This table gives 12 crystals of space group I-4m2 and their Debye temperature and elastic constant C11. All values come from MACE-MPA-0 calculations run in MACE 0.3.16.

| crystal | elastic Debye temperature (K) | C11 (GPa) |
|---|---|---|
| Cd5TeSe2S2 | 178.1 | 65 |
| KFeNiAs2 | 243.9 | 80 |
| AlIn2As3 | 245.5 | 101 |
| GdScSi4 | 273.8 | 106 |
| Zn4HgS5 | 283.9 | 110 |
| SmGa2FeNi | 226.6 | 111 |
| Al5SbAs4 | 331.9 | 123 |
| SrTiNiAs2 | 276.6 | 126 |
| Si2Ge | 436.3 | 147 |
| HfNbO4 | 346.1 | 250 |
| YSc2InN4 | 657.0 | 343 |
| HfSi2SnO8 | 579.8 | 361 |

Most crystals with a higher Debye temperature also show a higher elastic constant C11. AlIn2As3 and SmGa2FeNi are an exception. AlIn2As3 has the higher Debye temperature (245.5 K against 226.6 K). Yet its elastic constant C11 is lower, at 101 GPa against 111 GPa. The Debye temperature ranges from 178.1 K for Cd5TeSe2S2 to 657.0 K for YSc2InN4.